A look at the band gaps of crystals of space group R-3c

For this comparison I took 7 crystals of space group R-3c and calculated their band gaps with WC, using GPAW. I used crystal structures that had already been relaxed with PBE. Unlike the other values, the mean atomic mass comes straight from the chemical formula.

\begin{tabular}{lrr}
\hline
crystal & mean atomic mass (u) & band gap (eV) \\
\hline
AlInO3 & 38.0 & 1.915 \\
LiMnF3 & 23.8 & 1.514 \\
IrH3 & 48.8 & 0.667 \\
Rh2O3 & 50.8 & 0.521 \\
Ni3B & 46.7 & 0.000 \\
CuOsO3 & 60.4 & 0.000 \\
TlFeO3 & 61.6 & 0.000 \\
\hline
\end{tabular}

Crystals with a higher mean atomic mass mostly turn out to have a smaller band gap. The tendency does not hold for Rh2O3 compared with Ni3B. Although the mean atomic mass of Rh2O3 is higher (50.8 u against 46.7 u), its band gap, 0.521 eV, is larger than the 0.000 eV of Ni3B.